For 17 crystals of three elements, the table gives the density and volume per atom as calculated with PBE in VASP 6.6.1. One column is not a calculated result: the mean atomic mass, which is fixed by the formula.

| crystal | structure | mean atomic mass (u) | density (g/cm³) | volume per atom (Å³) |
|---|---|---|---|---|
| Ta4CoNi | I422 | 140.24 | 14.9 | 15.644 |
| Pt2SiGe | Pmn2_1 | 122.72 | 12.6 | 16.119 |
| Ta3NbN4 | P3m1 | 86.47 | 10.9 | 13.170 |
| Pd8SbI | P-4 | 110.00 | 10.3 | 17.694 |
| ZnTlAg6 | P4/mmm | 114.62 | 10.3 | 18.514 |
| TaWO4 | Pmn2_1 | 71.46 | 10.2 | 11.675 |
| La2PtO4 | I4/mmm | 76.70 | 8.3 | 15.436 |
| Pb2TeS | R-3m | 143.51 | 7.7 | 31.009 |
| VWO4 | Pmn2_1 | 49.80 | 7.6 | 10.819 |
| Cu2SnTe3 | Cc | 104.77 | 5.9 | 29.642 |
| Ca2HgSn | I4/mmm | 99.86 | 5.8 | 28.542 |
| NaAgAs | P6_3/mmc | 68.59 | 5.7 | 20.102 |
| Cu3AgO8 | Amm2 | 35.54 | 5.0 | 11.847 |
| Al4CoNi | P4/nmm | 37.59 | 4.1 | 15.189 |
| Al3BP4 | Cm | 26.96 | 2.4 | 18.436 |
| Ca2PH | P3m1 | 28.03 | 1.9 | 24.736 |
| Al2GaH9 | P-3m1 | 11.06 | 1.8 | 10.260 |

At the top of the range of density is Ta4CoNi with 14.9 g/cm³. At the bottom is Al2GaH9 with 1.8 g/cm³. On the whole, the density is higher where the mean atomic mass is higher.

Compare Pb2TeS with Ta3NbN4. The mean atomic mass of Pb2TeS is higher (143.51 u against 86.47 u), while its density is lower (7.7 g/cm³ against 10.9 g/cm³). Why is Pb2TeS the less dense crystal when its atoms are heavier than those of Ta3NbN4? The volume per atom decides it. It is 31.009 Å³ for Pb2TeS and 13.170 Å³ for Ta3NbN4, and since density is mean atomic mass over volume per atom, the larger volume wins. A mean density of 12.0 g/cm³ is found for the 3 crystals that contain tantalum, and one of 6.4 g/cm³ for the others.

Since PBE usually gives volumes slightly larger than measured, the densities it gives are slightly too low.